## A table of minimum optical phonon frequency and elastic constant C44 for crystals of space group I-4m2

Every value in the table below is a calculated one: UPET was used with PET-OMat-S to obtain the minimum optical phonon frequency and elastic constant C44 of 12 crystals of space group I-4m2.

| crystal | min. optical phonon at Γ (cm⁻¹) | C44 (GPa) |
|---|---|---|
| Hg5TeSe4 | 19.9 | 21 |
| CaZnNiP2 | 28.6 | 33 |
| Al2CuAsTe2 | 54.4 | 37 |
| NbAlAgRu | 81.9 | 42 |
| AlCuAg2 | 102.3 | 43 |
| Ti2V2CN | 150.2 | 59 |
| LaCoNiGe2 | 97.2 | 64 |
| AlGa2P2N | 114.9 | 71 |
| TiCu2Ag | 129.6 | 74 |
| TiAgRu2 | 69.4 | 95 |
| FePdB2 | 110.9 | 103 |
| Ga3B2N5 | 128.4 | 161 |

The minimum optical phonon frequency ranges from 19.9 cm⁻¹ for Hg5TeSe4 up to 150.2 cm⁻¹ for Ti2V2CN. The elastic constant C44 follows the minimum optical phonon frequency fairly well here. In most pairs of crystals, the one with the higher minimum optical phonon frequency also has the higher elastic constant C44. Look at Ti2V2CN and TiAgRu2 to see that the rule is not strict: Ti2V2CN has a higher minimum optical phonon frequency (150.2 cm⁻¹ against 69.4 cm⁻¹), but a lower elastic constant C44 (59 GPa against 95 GPa). Comparing TiCu2Ag with FePdB2 gives another counterexample. The minimum optical phonon frequency of TiCu2Ag, at 129.6 cm⁻¹, is higher than the 110.9 cm⁻¹ of FePdB2, whereas its elastic constant C44, at 74 GPa, is lower than the 103 GPa found for FePdB2. TiCu2Ag and Ga3B2N5 have nearly the same minimum optical phonon frequency, 129.6 cm⁻¹ and 128.4 cm⁻¹, but clearly different values of elastic constant C44: 74 GPa and 161 GPa.